### Overview of net spin moments per atom in crystals that contain bromine

For 15 crystals that contain bromine, the net spin moments per atom were calculated with PBEsol in GPAW 26.7.0. The results are given below. Mean atomic masses are taken from the chemical formulas, not from the calculations.

```
crystal       structure  net moment per atom (μB)  mean atomic mass (u)
Cs4LiFeBr8       P4/mmm                      0.20                    88
MnH4Br2O2          C2/m                      0.56                    28
TiBr2          fluorite                      0.67                    69
Rb2CuBr2Cl2        Cmce                      0.14                    66
RbFeBr4          P4/mmm                      0.00                    77
BaSrFe4P3Br3       Amm2                      0.83                    65
Ni2BrN            P-6m2                      0.00                    53
MnInBr3             R3m                      1.00                    82
Cs2HfTiBr6        P-3m1                      0.20                    97
CsCrBr3            C2/m                      0.80                    85
Cs3MnBr5         I4/mcm                      0.56                    95
CsRbCuBr4         I-4m2                      0.14                    86
VAsBr              Cmmm                      0.00                    69
FeNiSbBr           P3m1                      0.50                    79
RbKCu2Br3Cl3         Cm                      0.02                    60
```

Knowing the mean atomic mass of a crystal here says little about its net spin moment per atom. For Rb2CuBr2Cl2 and BaSrFe4P3Br3, the mean atomic mass hardly differs (66 u against 65 u), whereas the net spin moment per atom differs markedly (0.14 μB against 0.83 μB).